Crystals of space group Amm2 that contain oxygen: minimum direct gap and effective electron mass

Below are the minimum direct gap and effective electron mass of 9 crystals of space group Amm2 that contain oxygen. They were calculated, not measured. The method was mBJ, and the program was VASP 6.6.1. Structures were not relaxed in this step. They had been relaxed beforehand with PBEsol. Limitation: the calculations say nothing about whether the crystals can be made. Some exist only on paper.

```
crystal     minimum direct gap (eV)  electron mass (mₑ)
Ti2TlSbO6                       2.1               1.643
SrTi2SnO6                       2.1               1.003
SrTi2PbO6                       3.0               0.919
Ba2SrTi3O9                      3.2               0.907
Hf2TlSbO6                       3.6               0.432
SrZr3Pb2O9                      4.4               0.760
BaSrZr2O6                       4.6               0.712
Mg2SeSO8                        6.1               0.910
SrCdS2O8                        6.6               0.669
```

The minimum direct gap and the effective electron mass tend to move in opposite directions. This holds for most entries. Mg2SeSO8 and Hf2TlSbO6 go against this tendency. Mg2SeSO8 has the larger minimum direct gap, 6.1 eV against 3.6 eV. Yet its effective electron mass is larger, 0.910 mₑ against 0.432 mₑ.